Table of density and volume per atom for crystals of the Cu3Au type

This page collects the calculated density and volume per atom of 10 crystals of the Cu3Au type, obtained with r2SCAN in VASP. The mean atomic mass column is derived from the formula, not computed.

```
crystal  density (g/cm³)  mean atomic mass (u)  volume per atom (Å³)
K3Br                 1.6                  49.3                  51.1
Rb3Ag                2.7                  91.1                  55.6
TiAl3                3.5                  32.2                  15.5
In3Se                6.6                 105.9                  26.7
ScIn3                7.1                  97.4                  22.7
YSn3                 7.1                 111.3                  25.9
La3Sb                7.1                 134.6                  31.4
AlNi3                7.7                  50.8                  11.0
W3Se                16.1                 157.6                  16.2
Pt3Pb               19.1                 198.1                  17.2
```

Pt3Pb tops the table in density with 19.1 g/cm³, while K3Br is at the bottom with 1.6 g/cm³. In most cases, a crystal with a higher density also has a higher mean atomic mass. Compare AlNi3 and In3Se: the density of AlNi3 is higher (7.7 g/cm³ against 6.6 g/cm³), but its mean atomic mass is lower (50.8 u against 105.9 u). Although the atoms of In3Se are heavier, its volume per atom of 26.7 Å³ against 11.0 Å³ for AlNi3 more than makes up for it, so In3Se is the less dense of the two.